Calculated distance to the site's neighbours, change in volume per atom and gap between filled and empty levels for sulfur-doped crystals

I ran r2SCAN calculations in the unnamed plane-wave code for 9 sulfur-doped crystals and collected their distance to the site's neighbours, change in volume per atom and gap between filled and empty levels in the table below.

| crystal | crystal structure | defect | mean distance to neighbours (Å) | change in volume (%) | gap between filled and empty levels (eV) |
|---|---|---|---|---|---|
| MnCdSe2 | Cm | S-doped, cell of 32 atoms | 2.5150 | −0.9 | 1.44 |
| Al4CdP4Se | R3m | S-doped, cell of 40 atoms | 2.4844 | −0.6 | 1.96 |
| Cd3TeSe2 | P3m1 | S-doped, cell of 54 atoms | 2.5941 | −0.4 | 0.55 |
| AlInAsP | R3m | S-doped, +3% biaxial strain in the (0001) plane, cell of 28 atoms | 2.6169 | 0.1 | 0.00 |
| Ga4GeO8 | C2/m | S-doped, cell of 39 atoms | 2.2882 | 1.5 | 2.84 |
| GaAgO2 | Pna2_1 | S-doped, cell of 32 atoms | 2.2565 | 2.8 | 0.38 |
| MgGeO3 | R-3 | S-doped, cell of 40 atoms | 2.2523 | 3.9 | 3.82 |
| Sn3N4 | P6_3/m | S-doped, cell of 28 atoms | 2.4780 | 4.7 | 0.00 |
| YVO4 | I4_1/a | S-doped, cell of 24 atoms | 2.1399 | 4.8 | 1.89 |

As a rule in this table, a larger change in volume per atom goes together with a smaller distance to the site's neighbours. An exception is S-doped AlInAsP: its change in volume per atom is larger than that of S-doped MnCdSe2 (0.1 % against −0.9 %), yet its distance to the site's neighbours is larger (2.6169 Å against 2.5150 Å). S-doped Sn3N4 and S-doped GaAgO2 also go against the trend: S-doped Sn3N4 has the larger change in volume per atom (4.7 % against 2.8 %), yet its distance to the site's neighbours is larger, 2.4780 Å against 2.2565 Å for S-doped GaAgO2. I split the table: the 4 crystals that contain oxygen average 2.2342 Å in distance to the site's neighbours, the remaining ones 2.5377 Å. S-doped AlInAsP has the largest distance to the site's neighbours in the table, 2.6169 Å, and S-doped YVO4 has the smallest distance to the site's neighbours, 2.1399 Å.